Grüneisen parameter, lattice parameter a and elastic constant C44 of crystals of the Cu3Au type that contain platinum

Below are the Grüneisen parameter, lattice parameter a and elastic constant C44 for 8 crystals of the Cu3Au type that contain platinum. I computed every value with PET-OMAD-S in UPET.

```
crystal,Grüneisen parameter at 300 K,a (Å),C44 (GPa)
ZrPt3,2.3,3.99,123.12
LuPt3,2.3,4.03,113.18
YPt3,2.4,4.06,93.25
Cu3Pt,2.4,3.67,91.42
InPt3,2.6,3.99,80.58
Pd3Pt,2.8,3.88,77.67
Pt3Sn,2.7,4.00,71.64
Pt3Pb,3.3,4.07,56.17
```

Crystals with a larger Grüneisen parameter mostly have a lower elastic constant C44, though not in every case. I note Pd3Pt as an exception. Against Pt3Sn, it has the larger Grüneisen parameter (2.8 against 2.7), while its elastic constant C44 is higher (77.67 GPa against 71.64 GPa). ZrPt3 has the highest elastic constant C44 in the table (123.12 GPa), and Pt3Pb has the lowest elastic constant C44 (56.17 GPa).